We calculate the maximum gap near the Fermi level, maximum shift of a host atom and outward shift of the neighbours of 12 point defects in crystals that contain sulfur with PBEsol, using VASP 6.6.1, and collect the results in the table below.

| crystal | crystal structure | defect | max. gap near the Fermi level (eV) | max. shift of a host atom (Å) | mean outward shift of neighbours (Å) |
|---|---|---|---|---|---|
| Cu2ZnSnS4 | I-4 | Zn-on-Sn antisite, cell of 32 atoms | 0.3 | 0.11 | -0.11 |
| Cd6Se5S | P3m1 | Cd vacancy (site 6 of 6), cell of 35 atoms | 0.5 | 0.30 | -0.25 |
| PtSn3SeS7 | R3m | Pt-on-Sn antisite, cell of 24 atoms | 0.7 | 0.18 | -0.18 |
| Cd2SeS | R3m | S vacancy (site 1 of 2), cell of 31 atoms | 1.0 | 0.75 | -0.21 |
| Zn2Cd2SeS3 | P3m1 | Zn vacancy (next to 3 S and 1 Se), cell of 31 atoms | 1.1 | 0.32 | -0.07 |
| Mo4Se7S | – | Se vacancy (site 1 of 3), sheet, cell of 35 atoms | 1.1 | 0.10 | -0.02 |
| Zn3Cd3SeS5 | P3m1 | Zn vacancy (next to 3 S and 1 Se), cell of 35 atoms | 1.1 | 0.23 | 0.01 |
| Sr2SnS4 | Ama2 | Sn vacancy, cell of 27 atoms | 1.2 | 2.70 | -0.65 |
| Cs4Au6S5 | P31m | Au-on-S antisite (3-fold site), cell of 30 atoms | 1.4 | 0.64 | -0.52 |
| BaS3 | P-42_1m | Ba vacancy, cell of 31 atoms | 1.4 | 0.17 | 0.02 |
| NbCu3S4 | P-43m | Cu vacancy, cell of 31 atoms | 1.6 | 0.10 | 0.10 |
| W2SeS3 | – | Se-on-S antisite (site 2 of 3), sheet, cell of 36 atoms | 1.8 | 0.05 | 0.00 |

The Sn vacancy in Sr2SnS4 has the largest maximum shift of a host atom in the table (2.70 Å), and the Se-on-S antisite in W2SeS3 has the smallest maximum shift of a host atom (0.05 Å). A larger maximum shift of a host atom largely goes together with a smaller outward shift of the neighbours, though not for every pair of crystals. Compared with the Zn-on-Sn antisite in Cu2ZnSnS4, the Zn vacancy in Zn3Cd3SeS5 has a larger maximum shift of a host atom (0.23 Å against 0.11 Å) but a larger outward shift of the neighbours (0.01 Å against -0.11 Å), contrary to the trend. Separating the 3 crystals that contain tin from the rest gives mean values of maximum shift of a host atom of 1.00 Å and 0.30 Å, respectively.